# Computed change in volume per atom and distance to the site's neighbours for a set of point defects in crystals that contain zinc

The table below lists the change in volume per atom and distance to the site's neighbours of 12 point defects in crystals that contain zinc, as calculated with PET-OMat-S in UPET.

| crystal | crystal structure | defect | change in volume (%) | mean distance to neighbours (Å) |
|---|---|---|---|---|
| Zn2GaCuS4 | I-42m | Al-doped, cell of 32 atoms | -0.238 | 2.284 |
| Zn3Cd2O5 | R3m | Mg-doped, cell of 30 atoms | -0.033 | 2.024 |
| ZnAg3 | P6_3/mmc | 16.7% Cu | -0.686 | 2.865 |
| Mg3ZnO4 | Pm-3m | Li-doped, cell of 64 atoms | -0.145 | 2.168 |
| ZnAg2SiTe4 | I-4 | 12.5% Sb | 1.285 | 2.904 |
| ZnCd3Te3Se | R3m | Cu-doped, cell of 32 atoms | -2.365 | 2.606 |
| ZnS | zinc blende | 6.25% Br | 1.544 | 2.660 |
| MgZnO2 | Pmn2_1 | 12.5% Al, +2% biaxial strain in the (001) plane | 0.467 | 1.819 |
| Mg5ZnSe6 | Cmmm | 8.33% Br | 1.442 | 2.895 |
| ZnCdSe2 | P3m1 | Te-doped, cell of 32 atoms | 1.390 | 2.732 |
| MgZn3O4 | Pm | 8.33% Al | 0.079 | 1.813 |
| ZnBeO2 | I-42d | Au-doped, cell of 40 atoms | 1.626 | 2.237 |

Of the crystals in the table, Au-doped ZnBeO2 has the largest change in volume per atom, at 1.626 %, and Cu-doped ZnCd3Te3Se the smallest change in volume per atom, at -2.365 %. Sorting the table by change in volume per atom does not bring the distance to the site's neighbours into any recognisable order.